PBE+U calculations in VASP supplied the maximum atomic spin moment, volume per atom and formation energy of the 15 crystals that contain selenium in the following table. Unlike the other quantities, the mean atomic mass requires no calculation beyond the formula.

```
crystal      structure  mean atomic mass (u)  max. spin moment of an atom (μB)  volume per atom (Å³)  formation energy (eV/atom)
GdTl9Te4Se2       I4/m                   167                              6.88                  34.1                       -0.68
CsGd2Ag3Se5       Cmcm                   106                              6.87                  27.4                       -1.34
EuZnSe2           Pnma                    94                              6.74                  26.3                       -1.52
EuB2Se4            R-3                    70                              6.75                  26.8                       -0.90
MnAg4SeO6         C2/c                    55                              3.86                  13.5                       -0.84
Ba2MnSeO6         R-3m                    50                              4.50                  14.1                       -2.27
Ni2SeO4         P4_122                    37                              1.77                  11.6                       -1.05
MnNi2SeO6           R3                    35                              4.59                  10.5                       -1.33
FeCuSe2O8         C2/m                    34                              3.78                  13.1                       -1.16
FeSeO4            Cmcm                    33                              3.76                  13.3                       -1.34
Na2NiSe2O6        R-3m                    33                              1.79                  13.6                       -1.55
Ni2SeO6       P4_2/mnm                    32                              1.57                  10.1                       -0.94
MnCr2Se2O10       C2/m                    32                              4.64                  13.7                       -1.46
KFeSe2O8          P321                    32                              4.34                  16.6                       -1.42
Ca2VSeO6          I4/m                    31                              0.97                  11.9                       -2.39
```

- The volume per atom ranges from 10.1 Å³ for Ni2SeO6 to 34.1 Å³ for GdTl9Te4Se2.
- Sorting the table by maximum atomic spin moment shows the volume per atom increasing for the most part.
- A departure from this is found for MnNi2SeO6 and Na2NiSe2O6. Although the maximum atomic spin moment of MnNi2SeO6 is larger (4.59 μB versus 1.79 μB), its volume per atom is smaller (10.5 Å³ versus 13.6 Å³).
- The 11 crystals that contain oxygen have a mean volume per atom of 12.9 Å³, the remainder one of 28.6 Å³.